# Table of work function and density of states near the Fermi level for films with (100) faces

For 10 films with (100) faces, the work function and density of states near the Fermi level were calculated with PBE. The calculations were run in GPAW, and the results are collected in the table. The crystal structures had been relaxed with PBEsol before these calculations.

| crystal | crystal structure | film | work function (eV) | DOS within 0.2 eV of the Fermi level (states/eV per atom) |
|---|---|---|---|---|
| Hf3Ti2Nb4(100) | – | 7 Å, Nb at the surface | 4.5 | 1.51 |
| Co2C(100) | Pnnm | 10.8 Å | 4.7 | 1.19 |
| FeCo3(100) | P2/m | 8.4 Å | 4.4 | 1.08 |
| FeCo(100) | Cmmm | 6.9 Å | 3.3 | 1.04 |
| Co2PdRe3B3(100) | – | 8 Å, Pd at the surface | 5.2 | 0.66 |
| ZrTiSi2(100) | Pmn2_1 | 5.6 Å | 3.9 | 0.55 |
| SrAu2As2(100) | P4/nmm | 9.0 Å | 4.2 | 0.41 |
| Al2Cu3(100) | C2/m | 3.5 Å | 4.3 | 0.38 |
| AgAu3Pd(100) | – | 8 Å, Ag at the surface | 4.4 | 0.36 |
| Au2SnTe3(100) | Imm2 | 4.6 Å | 4.5 | 0.30 |

When the work function and the density of states near the Fermi level are compared across the table, no consistent relation is found. The largest work function in the table is found for Co2PdRe3B3(100) (5.2 eV), the smallest for FeCo(100) (3.3 eV).